The following table holds calculated Debye temperature, Young's modulus, Poisson's ratio and mean nearest-neighbour distance for 14 crystals that contain magnesium. The calculations used MACE-MPA-0 and were run in MACE 0.3.16.

| crystal | elastic Debye temperature (K) | Young's modulus (GPa) | Poisson's ratio | mean nearest-neighbour distance (Å) |
|---|---|---|---|---|
| MgTiPtO4 (Imma) | 300.87 | 75.5 | 0.37 | 2.005 |
| Mg2SiGeO6 (Cc) | 634.78 | 166.6 | 0.23 | 1.763 |
| MgZn3F8 (Immm) | 450.43 | 107.6 | 0.31 | 2.042 |
| MgGePN (P3m1) | 452.68 | 111.8 | 0.32 | 2.035 |
| MgCu3O4 (P3m1) | 308.47 | 61.3 | 0.42 | 1.961 |
| Mg5Al3 (Amm2) | 355.81 | 46.9 | 0.34 | 3.005 |
| Mg2TiGeO6 (R3) | 669.55 | 210.4 | 0.28 | 1.918 |
| MgZn5Se3S3 (Pm) | 293.49 | 68.2 | 0.31 | 2.411 |
| MgAlAu (half-Heusler) | 228.66 | 63.2 | 0.34 | 2.702 |
| MgZn4S5 (I-4m2) | 337.36 | 72.9 | 0.32 | 2.372 |
| Mg2Al3InO8 (Cm) | 627.00 | 186.4 | 0.31 | 1.925 |
| Mg5SeS4 (Cm) | 331.35 | 50.0 | 0.35 | 2.483 |
| Mg2CuHg3O6 (C2/m) | 266.10 | 79.8 | 0.35 | 2.048 |
| MgZn4CdO6 (Cmmm) | 464.99 | 159.8 | 0.33 | 2.131 |

The largest mean nearest-neighbour distance in the table belongs to Mg5Al3, the smallest mean nearest-neighbour distance to Mg2SiGeO6. On the whole, a higher Young's modulus goes with a smaller mean nearest-neighbour distance. MgZn4CdO6 and MgCu3O4 depart from this pattern. The Young's modulus is higher for MgZn4CdO6 (159.8 GPa) than for MgCu3O4 (61.3 GPa), yet the mean nearest-neighbour distance of MgZn4CdO6, at 2.131 Å, is larger than the 1.961 Å found for MgCu3O4.